Crystals of space group Pmm2: calculated volume per atom, density and formation energy

The table below lists the volume per atom, density and formation energy of 16 crystals of space group Pmm2, as calculated with r2SCAN in GPAW.

| crystal | volume per atom (Å³) | density (g/cm³) | formation energy (eV/atom) |
|---|---|---|---|
| CsAlTeS | 35.7 | 3.716 | −0.9958 |
| ZnPbSeS | 28.1 | 5.664 | −0.5839 |
| Si5Sn3 | 25.1 | 4.101 | 0.1489 |
| TlCuSeS | 24.0 | 6.558 | −0.3200 |
| ZnSnAsP | 23.8 | 5.066 | −0.2700 |
| SiSnPbC | 22.6 | 6.722 | 0.8356 |
| GePb6C5 | 20.4 | 9.322 | 1.2158 |
| Zr2HfTiSi4 | 17.3 | 6.262 | −0.5172 |
| Zr3Hf2Ti3Si8 | 16.8 | 6.154 | −0.5056 |
| ZrTi2MoSi4 | 15.7 | 5.220 | −0.4228 |
| Ti3MoSi3Ge | 14.8 | 5.567 | −0.3971 |
| GaCu6Bi | 14.2 | 9.672 | 0.0815 |
| CoNiPtSi3 | 13.6 | 8.079 | −0.2912 |
| TiTaCu6 | 12.9 | 9.799 | −0.0020 |
| CoNi2PdSi2Ge2 | 12.8 | 7.853 | −0.2329 |
| TaSiC2 | 11.6 | 8.354 | 0.4619 |

- At 9.799 g/cm³, the density of TiTaCu6 is the highest in this set. That of CsAlTeS, at 3.716 g/cm³, is the lowest.
- The data indicate that volume per atom and density tend to move in opposite directions. A larger volume per atom is mostly accompanied by a lower density.
- This does not hold for TlCuSeS and ZrTi2MoSi4. The volume per atom is 24.0 Å³ for TlCuSeS and 15.7 Å³ for ZrTi2MoSi4, whereas the density is 6.558 g/cm³ for TlCuSeS and 5.220 g/cm³ for ZrTi2MoSi4, so that the density of TlCuSeS is higher.
- The atoms of TlCuSeS are heavier on average than those of ZrTi2MoSi4, at 94.74 u compared with 49.41 u. This is why TlCuSeS is the denser of the two even though it has the larger volume per atom.
- Averaged over the 3 crystals that contain copper, the density is 8.676 g/cm³. For the others, the average is 6.314 g/cm³.